Below are work function and density of states near the Fermi level for 19 films with (100) faces. All numbers come from our own WC calculations in SIESTA. We take structures that were relaxed beforehand with r2SCAN, not with the method of these calculations.

```
crystal,crystal structure,film,work function (eV),DOS within 0.2 eV of the Fermi level (states/eV per atom)
VRh8(100),I4/mmm,8.0 Å,4.245,1.231
WMo2(100),Fmmm,7.8 Å,3.749,1.031
LaOs2Si2(100),I4/mmm,6.3 Å,3.836,0.863
TiMoSi2(100),Pmn2_1,3.9 Å,4.262,0.829
La2InNi2(100),P4/mbm,11.3 Å,2.127,0.795
Cu3SbSe4(100),I-42m,8.4 Å,4.938,0.677
SrCu2O3(100),Cmmm,5.9 Å,3.986,0.611
GaNi7P2(100),I4/mmm,5.4 Å,4.422,0.605
NbW8(100),I4/mmm,19.0 Å,3.845,0.594
NbWGe4(100),C2/m,12.5 Å,4.155,0.574
TiTaSi2Ge2(100),C2,8.5 Å,4.245,0.551
ZrTiSi3Ge(100),C2,8.7 Å,3.893,0.487
W2MoSi6(100),Fmmm,9.1 Å,4.253,0.479
Ba2Bi(100),I4/mmm,10.4 Å,0.682,0.447
InPd2(100),Pnma,8.4 Å,4.253,0.427
Al5Ag(100),C2/m,14.0 Å,3.891,0.388
VO2(100),Pnma,13.9 Å,5.603,0.386
Al6CuRu2(100),C2/m,16.7 Å,3.772,0.320
CsAgF3(100),I4/mcm,12.6 Å,6.306,0.225
```

CsAgF3(100) has the largest work function in the table, at 6.306 eV, and Ba2Bi(100) the smallest, at 0.682 eV. For this set, knowing the work function tells us little about the density of states near the Fermi level.